The bulk modulus, density and transverse speed of sound in this table rest on calculations with PET-OMat-S in UPET 0.3.1 and cover 16 crystals that contain zirconium.

\begin{tabular}{lrrr}
\hline
crystal & bulk modulus (GPa) & density (g/cm³) & transverse speed of sound (km/s) \\
\hline
Zr2TaN3 (P-3m1) & 266.05 & 9.6 & 3.45 \\
ZrHf6TiN8 (Fm-3m) & 251.56 & 12.0 & 3.39 \\
Zr3TiRe8 (P3m1) & 248.56 & 14.5 & 2.07 \\
ZrHf4N5 (R-3m) & 248.52 & 12.4 & 3.31 \\
Zr3HfTiN5 (Imm2) & 242.03 & 8.2 & 4.05 \\
Zr2Hf2CN3 (Cm) & 236.99 & 10.1 & 3.79 \\
ZrWO4 (Pc) & 212.36 & 7.9 & 3.47 \\
ZrHfCo4Si4 (Cmmm) & 179.67 & 7.6 & 3.60 \\
Zr2TaP3 (I4/mmm) & 147.66 & 7.2 & 3.14 \\
ZrNiGe (P6\_3mc) & 139.63 & 7.7 & 3.26 \\
ZrNiSi2 (Pmn2\_1) & 139.26 & 5.9 & 3.29 \\
ZrTi3Co4Sb4 (P-43m) & 132.77 & 7.6 & 3.14 \\
ZrNbCu2 (Amm2) & 126.15 & 7.9 & 1.42 \\
ZrTi9Ge6 (Amm2) & 124.15 & 6.0 & 3.59 \\
DyZrHf2 (Pmm2) & 79.15 & 10.4 & 2.25 \\
ZrAl2Sn (Pmm2) & 79.14 & 5.4 & 2.81 \\
\hline
\end{tabular}

Crystals with a higher bulk modulus tend to have a higher density as well, though not in every case. One exception involves ZrHfCo4Si4 and DyZrHf2. The bulk modulus of ZrHfCo4Si4 (179.67 GPa) exceeds that of DyZrHf2 (79.15 GPa), while its density (7.6 g/cm³) is lower than that of DyZrHf2 (10.4 g/cm³). The tendency fails for Zr2TaP3 and ZrNbCu2 too. Here Zr2TaP3 has the higher bulk modulus, 147.66 GPa against 126.15 GPa, but its density (7.2 g/cm³) is lower than that of ZrNbCu2 (7.9 g/cm³). The table places Zr3TiRe8 at the top in density with 14.5 g/cm³ and ZrAl2Sn at the bottom with 5.4 g/cm³.